For 17 crystals that contain cadmium, the density, mean nearest-neighbour distance and band gap were calculated with r2SCAN+rVV10 in VASP, and the table gathers the results. One column stands apart: the mean atomic mass follows from the composition, not from the calculations.

| crystal | structure | density (g/cm³) | mean atomic mass (u) | mean nearest-neighbour distance (Å) | band gap (eV) |
|---|---|---|---|---|---|
| HgCdTe2 | P4/mmm | 8.48 | 142.05 | 3.03 | 0.00 |
| Cd2HgTe3 | I-4m2 | 6.42 | 134.70 | 2.83 | 0.55 |
| CdI2 | CdI2 type | 5.62 | 122.07 | 3.00 | 2.73 |
| CdTe | P3_121 | 6.44 | 120.00 | 2.86 | 0.61 |
| ZnCd3Te4 | P-43m | 5.75 | 114.13 | 2.72 | 1.28 |
| ZnCdTe2 | P-3m1 | 5.81 | 108.25 | 2.75 | 0.60 |
| CdHgBr4 | P-4m2 | 5.36 | 105.44 | 2.64 | 2.08 |
| YCd | CsCl type | 6.49 | 100.66 | 3.22 | 0.00 |
| MgCdHgSe3 | P3m1 | 5.70 | 95.70 | 2.61 | 0.63 |
| Na2CdPb | F-43m | 6.15 | 91.40 | 3.18 | 0.00 |
| CdCu | CsCl type | 9.40 | 87.98 | 2.72 | 0.00 |
| MgCd3Se4 | P-43m | 5.05 | 84.68 | 2.59 | 1.54 |
| ZnCdSe2 | P-3m1 | 5.48 | 83.93 | 2.55 | 1.42 |
| CdCu2 | I4/mmm | 9.37 | 79.83 | 2.55 | 0.00 |
| MgCdSeS | P3m1 | 4.05 | 61.94 | 2.52 | 1.93 |
| Mg2CdCl6 | P-31m | 3.02 | 41.52 | 2.52 | 4.91 |
| CdH2O2 | P-3m1 | 5.01 | 29.28 | 1.24 | 2.18 |

A larger mean nearest-neighbour distance generally goes with a higher mean atomic mass here, although individual crystals may not follow it. YCd and Cd2HgTe3 do not fit the pattern. The mean nearest-neighbour distance of YCd, 3.22 Å, is larger than that of Cd2HgTe3, 2.83 Å, but its mean atomic mass is lower: 100.66 u versus 134.70 u. The same holds for Na2CdPb compared with ZnCd3Te4. Although Na2CdPb has a larger mean nearest-neighbour distance (3.18 Å versus 2.72 Å), its mean atomic mass of 91.40 u is lower than the value of 114.13 u for ZnCd3Te4.